For 10 crystals that contain nitrogen, the minimum direct gaps given below were calculated with PBE+D3 using GPAW. Before these calculations, the crystal structures had been relaxed with PBEsol. The formula alone fixes the mean atomic mass, so this column is not a calculated result.

| crystal | minimum direct gap (eV) | mean atomic mass (u) |
|---|---|---|
| Al2GaN3 (Cm) | 3.40 | 27.62 |
| Al3PN2 (Cmc2_1) | 2.56 | 23.32 |
| Sn3N4 (P31c) | 0.36 | 58.88 |
| InAlN2 (I-42d) | 1.42 | 42.45 |
| GaInN2 (P3m1) | 0.36 | 53.14 |
| GaAlN2 (Pmn2_1) | 3.03 | 31.18 |
| AlGa2N3 (P6_3mc) | 2.56 | 34.74 |
| GaAlN2 (P3m1) | 2.98 | 31.18 |
| Mg4SbNCl2 (I-4m2) | 0.72 | 37.99 |
| BaSnNCl (R3m) | 1.65 | 76.37 |

Crystals with a larger minimum direct gap mostly have a lower mean atomic mass. GaAlN2 (Pmn2_1) and Al3PN2 go against this tendency: GaAlN2 (Pmn2_1) has the larger minimum direct gap (3.03 eV against 2.56 eV), yet its mean atomic mass, 31.18 u, is higher than that of Al3PN2, 23.32 u. Of the crystals listed, 6 contain aluminium. Their mean minimum direct gap is 2.66 eV, compared with 0.77 eV for the others.